Calculated lattice parameter a and density of crystals with the bcc structure

I used the chgnet package with CHGNet 0.3.0 to calculate the lattice parameter a and density of 13 crystals with the bcc structure, and the table lists the results.

```
crystal   a (Å)  density (g/cm³)
Fe       2.8472              8.0
Cr       2.8579              7.4
Ru       3.0567             11.8
Ir       3.1147             21.1
Ti       3.2701              4.5
As       3.3754              6.5
Li       3.4073              0.6
Sb       3.7997              7.4
Sn       3.8164              7.1
Na       4.2105              1.0
La       4.2170              6.2
Sr       4.7622              2.7
K        5.2371              0.9
```

At 5.2371 Å, the lattice parameter a of K is the largest in the set. The smallest lattice parameter a belongs to Fe, with 2.8472 Å. The table shows a general trend of lower densities in crystals with larger lattice parameters a. The tendency does not hold for La and Li. The lattice parameter a is 4.2170 Å for La and 3.4073 Å for Li, so it is larger for La, whereas the density of La (6.2 g/cm³) is higher than that of Li (0.6 g/cm³). Ru and Ir have nearly the same lattice parameter a (3.0567 Å and 3.1147 Å), yet their densities differ clearly: 11.8 g/cm³ against 21.1 g/cm³.